## Crystals that contain vanadium and their computed formation energy and mean nearest-neighbour distance

Calculations with PBEsol in the unnamed code supply the formation energy and mean nearest-neighbour distance of 9 crystals that contain vanadium, and the table collects the results.

```
crystal    structure  formation energy (eV/atom)  mean nearest-neighbour distance (Å)
NbVAs2Cl2       P2/m                       −0.64                               2.4456
ScVPb2O6      P4/mmm                       −2.11                               2.0772
Nb5VNi2        P-4m2                       −0.07                               2.5394
VW2Ge6          C2/m                       −0.11                               2.6428
HfTiVN3         I4mm                       −1.61                               2.0525
V6WN7            R-3                       −1.03                               2.0067
V2B        CdI2 type                       −0.18                               2.0856
Zr3VN4          Cmmm                       −1.67                               2.2069
NbV3O8            Cm                       −2.48                               1.8445
```

A general trend links the two properties, in that a higher formation energy usually comes with a larger mean nearest-neighbour distance. A counterexample is provided by V6WN7, whose formation energy of −1.03 eV/atom is higher than the −2.11 eV/atom of ScVPb2O6, while its mean nearest-neighbour distance (2.0067 Å) is nevertheless smaller than the 2.0772 Å of ScVPb2O6. The two ends of the table in mean nearest-neighbour distance are VW2Ge6, with 2.6428 Å, and NbV3O8, with 1.8445 Å, the former having the largest mean nearest-neighbour distance and the latter the smallest mean nearest-neighbour distance.